LDA calculations in GPAW gave the minimum direct gaps listed here for 17 crystals of four elements. The structures used here came from an earlier relaxation with PBE. Unlike the other columns, the mean atomic mass followed directly from the formula.

```
crystal     structure  minimum direct gap (eV)  mean atomic mass (u)
BaCaHf2O6      P4/mmm                      3.8                    63
LaLuAl2O6       P-3m1                      3.5                    46
CsScMo2O8       P-3m1                      3.5                    41
LaGa2BiO6      P4/mmm                      2.6                    58
ZrHf2GeO8        Amm2                      2.4                    54
SrZrAl2O6      P4/mmm                      2.2                    33
Na3YMgSe4       P-43m                      2.1                    55
MgCdGe2O4          Pm                      2.1                    43
HfAlN2F         P-6m2                      1.8                    50
Au2AsPO8           C2                      1.7                    52
HfGe2SnO6      P4/mmm                      1.6                    54
CsKPdBr4         Pmmm                      1.2                    85
YAlB2N4            Pm                      1.1                    24
Ga2InBN4         P3m1                      0.9                    40
Al3In2B3N8         Pm                      0.9                    28
CsRbSn2Br6     P4/mmm                      0.6                    94
Y2In3BN6           Cm                      0.5                    51
```

The data gave no sign of a clear link between mean atomic mass and minimum direct gap. Crystals that contain oxygen, 9 in all, averaged 2.6 eV in minimum direct gap, against 1.1 eV for the remaining ones.

It remains open from these calculations whether all the crystals can be made. Several are only hypothetical.